Listed are 8 crystals that contain titanium with their transverse speed of sound and shear modulus, all computed at the rigid-ion Morse level in LAMMPS.

| crystal | structure | transverse speed of sound (km/s) | shear modulus (GPa) |
|---|---|---|---|
| Ti2SiGeO8 | Imm2 | 5.444 | 137.50 |
| Sc2Ti2O7 | Fd-3m | 4.431 | 79.56 |
| Ba2SrTi3O9 | P-3m1 | 3.956 | 89.52 |
| Sr2CaTi2O7 | I4mm | 3.903 | 70.02 |
| MgTiZnSnO6 | R3 | 3.570 | 68.45 |
| ZrTiCo2O6 | R3 | 3.485 | 63.14 |
| TiSiSnO6 | P1 | 3.106 | 33.99 |
| Ti2GeO6 | C222 | 2.652 | 18.57 |

The transverse speed of sound is highest for Ti2SiGeO8 and lowest for Ti2GeO6, at 5.444 km/s and 2.652 km/s. Shear modulus and transverse speed of sound tend to rise together: a higher shear modulus mostly means a higher transverse speed of sound. Against this, Ba2SrTi3O9 has a higher shear modulus than Sc2Ti2O7 (89.52 GPa against 79.56 GPa) but a lower transverse speed of sound (3.956 km/s against 4.431 km/s).